Formation energy, density of states near the Fermi level and mean nearest-neighbour distance for crystals of space group R3

Below are the formation energy, density of states near the Fermi level and mean nearest-neighbour distance of 11 crystals of space group R3, as calculated using r2SCAN in VASP.

| crystal | formation energy (eV/atom) | DOS within 0.2 eV of the Fermi level (states/eV per atom) | mean nearest-neighbour distance (Å) |
|---|---|---|---|
| CdCuSiGeO6 | -1.76 | 0.314 | 1.869 |
| InCuGe2O6 | -1.60 | 0.435 | 1.919 |
| Mn2FeNiO6 | -1.77 | 0.231 | 1.926 |
| Sc2TiInO6 | -3.14 | 0.353 | 2.055 |
| FeRuBi2O6 | -1.28 | 0.358 | 2.079 |
| Si7C | 0.31 | 0.095 | 2.091 |
| Zr6CN3 | -1.41 | 0.594 | 2.274 |
| Cr3MoSi4 | -0.13 | 0.884 | 2.325 |
| Co3RuSi3Ge | -0.40 | 0.367 | 2.326 |
| Al3Pd4Si | -0.83 | 0.195 | 2.529 |
| Al3Pd4Sn | -0.77 | 0.193 | 2.588 |

The largest mean nearest-neighbour distance belongs to Al3Pd4Sn (2.588 Å) and the smallest to CdCuSiGeO6 (1.869 Å). A higher formation energy tends to go with a larger mean nearest-neighbour distance, although not in every case. This does not hold for every pair. Si7C has the higher formation energy (0.31 eV/atom against -0.83 eV/atom for Al3Pd4Si), yet its mean nearest-neighbour distance is smaller: 2.091 Å against 2.529 Å.